The defect formation energy and maximum gap near the Fermi level given here for 12 point defects in crystals that contain bismuth came from PBEsol calculations run in Quantum ESPRESSO.

| crystal | crystal structure | defect | defect formation energy (eV) | max. gap near the Fermi level (eV) |
|---|---|---|---|---|
| CaMg2Bi2 | P-3m1 | Bi-on-Mg antisite, cell of 30 atoms | 1.943 | 0.205 |
| BiSbTe2Se | – | Te vacancy (next to 1 Bi and 2 Sb), sheet, cell of 19 atoms | 1.439 | 0.410 |
| BiSbTeSe2 | – | Se vacancy (next to 1 Bi and 2 Sb), sheet, cell of 19 atoms | 1.363 | 0.513 |
| Bi2SO2 | I4/mmm | S vacancy, cell of 24 atoms | 2.726 | 0.691 |
| BiSbSe3 | – | Bi vacancy, sheet, cell of 34 atoms | 3.018 | 0.700 |
| Li2NbBiO6 | R3 | Li-on-Nb antisite, cell of 40 atoms | 11.370 | 0.777 |
| BiSbTe3 | – | Bi-on-Sb antisite, sheet, cell of 20 atoms | -0.234 | 0.856 |
| Li2BiSbO6 | R3 | Sb interstitial, cell of 41 atoms | -2.364 | 1.313 |
| BiSeCl | Pnma | Se vacancy, cell of 23 atoms | 1.390 | 1.457 |
| NaBiS2 | R-3m | Na-on-Bi antisite, cell of 28 atoms | 0.905 | 1.771 |
| Sc2BiClO4 | P4/mmm | Bi vacancy, cell of 31 atoms | 5.473 | 2.046 |
| ScAl2BiO6 | R3 | Bi vacancy, cell of 39 atoms | 5.297 | 3.543 |

The Bi vacancy in ScAl2BiO6 came out with the largest maximum gap near the Fermi level (3.543 eV), while the Bi-on-Mg antisite in CaMg2Bi2 had the smallest (0.205 eV). Across these crystals, the maximum gap near the Fermi level and the defect formation energy varied without any clear relation to each other. Of the crystals in the table, 5 contain oxygen. Their mean maximum gap near the Fermi level was 1.674 eV, against 0.845 eV for the others. The energies listed are for neutral defects, taking the pure elements as the source and sink of exchanged atoms.